**Lattice parameter b and density of states near the Fermi level of crystals of space group Pm that contain silicon, as calculated**

The table below lists 8 crystals of space group Pm that contain silicon with their lattice parameter b and density of states near the Fermi level. All of these values come from SCAN calculations run in VASP.

| crystal | b (Å) | DOS within 0.2 eV of the Fermi level (states/eV per atom) |
|---|---|---|
| Zr2HfMoSi4 | 3.7402 | 0.452 |
| Ti2PtIrSi4 | 3.9615 | 0.433 |
| Zr2HfWSi4 | 3.7533 | 0.433 |
| Zr2HfNbSi4 | 3.7416 | 0.379 |
| NiPtSiGe | 3.5302 | 0.322 |
| PdPtSiGe | 3.5962 | 0.258 |
| Ni3PdSi3Ge | 3.3827 | 0.249 |
| PdPt3Si3Ge | 3.5917 | 0.223 |

The lattice parameter b and the density of states near the Fermi level mostly go up together here. Where the lattice parameter b is larger, the density of states near the Fermi level is usually higher too. One pair that breaks the pattern is Ti2PtIrSi4 and Zr2HfMoSi4. The lattice parameter b of Ti2PtIrSi4 is 3.9615 Å and that of Zr2HfMoSi4 is 3.7402 Å, yet the density of states near the Fermi level of Ti2PtIrSi4, 0.433 states/eV per atom, is lower than the 0.452 states/eV per atom of Zr2HfMoSi4.